**Computed ionisation energy and electron affinity for sheets that contain tin**

We report the calculated ionisation energy and electron affinity of 8 sheets that contain tin. All values come from HSEsol runs in VASP 6.6.1. The crystal structures were relaxed beforehand with PBE+D3(BJ).

```
crystal,form,ionisation energy (eV),electron affinity (eV)
GeSnSe4,2 layers,6.29,5.608
GeSn3Se8,single layer,6.43,5.420
SnSe2,2 layers,6.50,5.249
SnSeS,2 layers,6.56,5.094
Sn2SeS3,3 layers,7.00,5.143
ZrSnS4,single layer,7.19,6.181
SnS2,"parallel, S over Sn",7.35,5.283
SnO2,single layer,9.71,5.529
```

The electron affinity spans from 5.094 eV for SnSeS to 6.181 eV for ZrSnS4. Across these crystals, the ionisation energy does not follow the electron affinity in any evident way. Crystals that contain selenium, 5 in number, average 5.303 eV in electron affinity, while the rest average 5.664 eV.